Calculations with SevenNet-l3i5+D3(BJ), performed in SevenNet, yield the formation energy, density and volume per atom of the 13 crystals of three elements listed below. Mean atomic masses are included for reference. They are fixed by the formula and are not calculated quantities.

| crystal | mean atomic mass (u) | formation energy (eV/atom) | density (g/cm³) | volume per atom (Å³) |
|---|---|---|---|---|
| RbYF4 (R-3m) | 41.73 | -3.77 | 4.002 | 17.31 |
| CaZrO3 (cubic perovskite) | 35.86 | -3.13 | 4.194 | 14.20 |
| Ba2PCl (R-3m) | 85.27 | -1.77 | 4.096 | 34.57 |
| HfTi3Se8 (P1) | 79.49 | -1.01 | 6.462 | 20.43 |
| LaYI6 (R3) | 123.65 | -1.79 | 4.823 | 42.58 |
| LaAlO3 (P3m1) | 42.78 | -2.85 | 5.335 | 13.31 |
| SrZrO3 (P4mm) | 45.37 | -3.28 | 5.150 | 14.63 |
| LaNbO4 (P-4m2) | 49.30 | -2.82 | 6.569 | 12.46 |
| Sb2TeSe4 (C2/m) | 98.14 | -0.11 | 5.175 | 31.49 |
| MgZn3S4 (Pmn2_1) | 43.59 | -1.03 | 3.589 | 20.17 |
| LaScF6 (P-3m1) | 37.23 | -3.99 | 4.172 | 14.82 |
| LaIO (P4/nmm) | 93.94 | -3.01 | 5.978 | 26.10 |
| LuScF6 (P-3m1) | 41.74 | -4.06 | 5.361 | 12.93 |

A higher formation energy goes, as a rule, with a higher mean atomic mass. A counterexample is provided by MgZn3S4 and LaIO. The formation energy is -1.03 eV/atom for MgZn3S4 and -3.01 eV/atom for LaIO, so that of MgZn3S4 is higher. The mean atomic mass is 43.59 u for MgZn3S4 and 93.94 u for LaIO, so that of MgZn3S4 is lower. A similar formation energy does not imply a similar mean atomic mass. For Ba2PCl and LaYI6 the formation energy is -1.77 eV/atom and -1.79 eV/atom, while the mean atomic mass is 85.27 u and 123.65 u. The 3 crystals that contain fluorine have a mean formation energy of -3.94 eV/atom. For the remaining crystals the mean is -2.08 eV/atom. With respect to the formation energy, the extremes are Sb2TeSe4 at -0.11 eV/atom and LuScF6 at -4.06 eV/atom.